Shear modulus and elastic constant C13 of selected crystals of space group P-6m2

Below are 10 crystals of space group P-6m2 with their shear modulus and elastic constant C13. The values come from PET-OMat-S calculations in UPET 0.3.1.

```
crystal,shear modulus (GPa),C13 (GPa)
TaSiC2,42.42,88
NbCo6Si2Ge4,105.82,106
Ba3Te2Se,15.90,17
NiCu11,51.64,93
Sc2GaBi3,8.90,29
K6AsP,5.67,4
LiY2ZnIn2,29.23,39
Zr6GaSn,40.89,60
NdFeCuSi3,64.37,76
YGaIn2O6,46.29,92
```

Where the shear modulus is higher, the elastic constant C13 is mostly higher too. The tendency does not hold for NdFeCuSi3 and YGaIn2O6. Although NdFeCuSi3 has the higher shear modulus of the two (64.37 GPa, 46.29 GPa), its elastic constant C13 of 76 GPa is lower than the 92 GPa of YGaIn2O6. The elastic constant C13 ranges from 4 GPa for K6AsP to 106 GPa for NbCo6Si2Ge4. Crystals that contain silicon (3 of them) have an average elastic constant C13 of 90 GPa, and the others one of 48 GPa.